Listed below are 17 crystals of four elements with their mean nearest-neighbour distance, formation energy and effective electron mass, all calculated with PBEsol using VASP.

| crystal | structure | mean nearest-neighbour distance (Å) | formation energy (eV/atom) | electron mass (mₑ) |
|---|---|---|---|---|
| LaYAl2O6 | R-3 | 1.9843 | -3.44 | 1.69 |
| Lu2HfSiO7 | Cm | 1.8444 | -3.40 | 0.44 |
| MgZrAl2O6 | R32 | 1.9074 | -3.09 | 0.64 |
| MgHfAl2O6 | P4/mmm | 1.9468 | -2.78 | 0.35 |
| HfIn2SiO7 | Cm | 1.8325 | -2.46 | 0.41 |
| K2CaC2O6 | R-3m | 1.6646 | -2.10 | 0.92 |
| YScAl2N4 | Pmm2 | 2.0987 | -1.50 | 0.34 |
| Li2GaRhO4 | P-3m1 | 1.8331 | -1.50 | 0.40 |
| Cs2CdPbBr6 | P4/mmm | 3.0028 | -1.38 | 0.31 |
| Li2AlGaSe4 | I-4 | 2.4322 | -0.97 | 0.26 |
| MgZn2Cd3S6 | P3m1 | 2.4098 | -0.79 | 0.16 |
| Cd6TeSe3S2 | Pm | 2.5888 | -0.53 | 0.06 |
| ZnCd6HgSe8 | P1 | 2.5768 | -0.52 | 0.04 |
| MgZnPI | Pm | 2.4538 | -0.49 | 0.19 |
| RbGaH8N4 | P4/n | 1.2252 | -0.45 | 0.40 |
| Li3TlH8N4 | I-4 | 1.3365 | -0.43 | 1.28 |
| GaB3SbN3 | R3m | 1.5979 | -0.42 | 0.98 |

- A larger effective electron mass mostly goes with a smaller mean nearest-neighbour distance in this table.
- Compared with RbGaH8N4, LaYAl2O6 goes against the tendency. Its effective electron mass is larger (1.69 mₑ against 0.40 mₑ), but its mean nearest-neighbour distance is larger (1.9843 Å against 1.2252 Å).
- The values of effective electron mass span from 1.69 mₑ for LaYAl2O6 down to 0.04 mₑ for ZnCd6HgSe8.
- The mean effective electron mass is 0.14 mₑ for the 4 crystals that contain cadmium and 0.64 mₑ for the others.